## Crystals of space group Pmm2 that contain oxygen: volume per atom, lattice parameter c and longitudinal speed of sound

We compute the volume per atom, lattice parameter c and longitudinal speed of sound of 7 crystals of space group Pmm2 that contain oxygen with LDA, using VASP 6.6.1, and collect the results in the table.

```
crystal	volume per atom (Å³)	c (Å)	longitudinal speed of sound (km/s)
LiInTeO	20.06	5.3354	3.24
NaLaTi2O6	11.28	3.8187	8.12
BaSrZrTiO6	13.11	4.1006	6.96
BaSrTiSnO6	12.74	4.0275	6.81
MgZn2CdO4	12.37	4.5987	5.77
BaSrHfTiO6	12.90	4.0615	6.60
SrZr2PbO6	13.98	4.1843	5.83
```

At 8.12 km/s, the longitudinal speed of sound of NaLaTi2O6 exceeds that of every other crystal here, and at 3.24 km/s, the longitudinal speed of sound of LiInTeO falls below all the rest. Crystals with a larger lattice parameter c mostly have a lower longitudinal speed of sound. An exception is BaSrZrTiO6, whose lattice parameter c of 4.1006 Å is larger than that of BaSrTiSnO6 (4.0275 Å), while its longitudinal speed of sound, 6.96 km/s, is higher than that of BaSrTiSnO6, 6.81 km/s.